A comparison of surface energy and mean nearest-neighbour distance across films with (100) faces

Calculations with PET-OMat-S in UPET 0.3.1 provide the surface energy and mean nearest-neighbour distance of the 12 films with (100) faces shown in the table below.

```
crystal         crystal structure    film  surface energy (J/m²)  mean nearest-neighbour distance (Å)
HgPtPb4(100)                 I422   7.6 Å                    0.3                               2.8884
AlGa2As3(100)                Imm2   4.0 Å                    0.5                               2.4253
Ga3In2As5(100)                 C2  18.5 Å                    0.7                               2.5429
LaNi2As2(100)              P4/nmm   8.5 Å                    0.9                               2.4842
NiPdSi2(100)               Pmn2_1   6.8 Å                    1.4                               2.2984
TiNb2Al9(100)                C2/m  20.4 Å                    1.6                               2.6974
NbWSi4(100)                  Cmmm   9.1 Å                    1.9                               2.5966
NiSi(100)                    Pnma  10.3 Å                    2.0                               2.2853
Fe2Ni3(100)                  C2/m  10.8 Å                    2.3                               2.4473
CoIr2(100)                   Immm   6.7 Å                    2.6                               2.5395
Nb5W2(100)                 I4/mmm   8.0 Å                    2.7                               2.7220
CrCo2(100)                 I4/mmm   9.8 Å                    2.8                               2.3935
```

The surface energy is highest for CrCo2(100), at 2.8 J/m², and lowest for HgPtPb4(100), at 0.3 J/m². In these data, knowledge of the surface energy gives little indication of the mean nearest-neighbour distance. A mean surface energy of 0.7 J/m² is found for the 3 crystals that contain arsenic, as against 2.0 J/m² for the rest of the table.